For 7 crystals of space group P4mm, the band gap and effective electron mass were calculated in GPAW at the r2SCAN+D3(BJ) level and are listed below. The crystal structures had been relaxed with PBE+D3(BJ) before these calculations.

| crystal | band gap (eV) | electron mass (mₑ) |
|---|---|---|
| AuSbO2 | 0.462 | 0.3 |
| MgSnO2 | 1.774 | 0.5 |
| MgPbO2 | 1.901 | 0.5 |
| ZnSnO2 | 1.746 | 0.5 |
| CdSnO2 | 0.732 | 0.4 |
| ZnSn3O4 | 1.158 | 0.5 |
| CdSn3O4 | 0.420 | 0.9 |

At the top of the band gap range sits MgPbO2 with 1.901 eV. At the bottom is CdSn3O4 with 0.420 eV. Across these crystals, effective electron mass shows no clear dependence on band gap.